# Table of effective hole mass and minimum direct gap for crystals of space group Imm2

Here you find calculated effective hole mass and minimum direct gap for 6 crystals of space group Imm2. The method is PBE+D3, and the program is SIESTA 5.4.2. We did not relax the structures with the same method. The relaxation was done before, with PBEsol.

```
crystal,hole mass (mₑ),minimum direct gap (eV)
MgCd4Se4S,0.285,1.103
Al2In3As5,0.337,0.560
Ga3SbAsP,0.093,0.437
MgZn2Cd2Te5,0.233,1.310
Al2Ga2InP5,0.287,1.444
Al3Ga2As3P2,0.233,1.446
```

Knowing the effective hole mass of a crystal in this table does not help you guess its minimum direct gap.